Point defects in crystals that contain niobium, with defect formation energy and outward shift of the neighbours

This table holds calculated defect formation energy and outward shift of the neighbours for 8 point defects in crystals that contain niobium. The method is PBEsol, and the program is the unnamed code.

```
crystal     crystal structure                                             defect  defect formation energy (eV)  mean outward shift of neighbours (Å)
La3NbO7                  Cmcm                       Nb vacancy, cell of 43 atoms                        17.099                                 0.290
K2TaNbO6                   Cm          O vacancy (site 4 of 4), cell of 29 atoms                         5.709                                 0.073
Ta2Nb4C3                   Cm         Nb vacancy (site 1 of 4), cell of 26 atoms                         5.026                                 0.076
Ti3NbSi3Ge                 Pm         Si vacancy (site 2 of 3), cell of 31 atoms                         2.386                                -0.028
NbMoN2                  P-6m2                       Nb vacancy, cell of 35 atoms                         1.372                                 0.079
TaNb3Al12                P2/m  Nb-on-Al antisite (site 6 of 6), cell of 32 atoms                         1.311                                 0.022
TiNbAl12W2               Pmmm  Ti-on-Al antisite (site 4 of 6), cell of 32 atoms                         0.479                                -0.009
Ba2NbGaO6              P4/mmm                Nb-on-Ga antisite, cell of 40 atoms                        -2.738                                -0.041
```

Crystals with a larger outward shift of the neighbours mostly have a higher defect formation energy too. The Nb vacancy in NbMoN2 and the O vacancy in K2TaNbO6 go against this. The Nb vacancy in NbMoN2 has the larger outward shift of the neighbours, 0.079 Å to 0.073 Å, while its defect formation energy of 1.372 eV is lower than the 5.709 eV of the O vacancy in K2TaNbO6.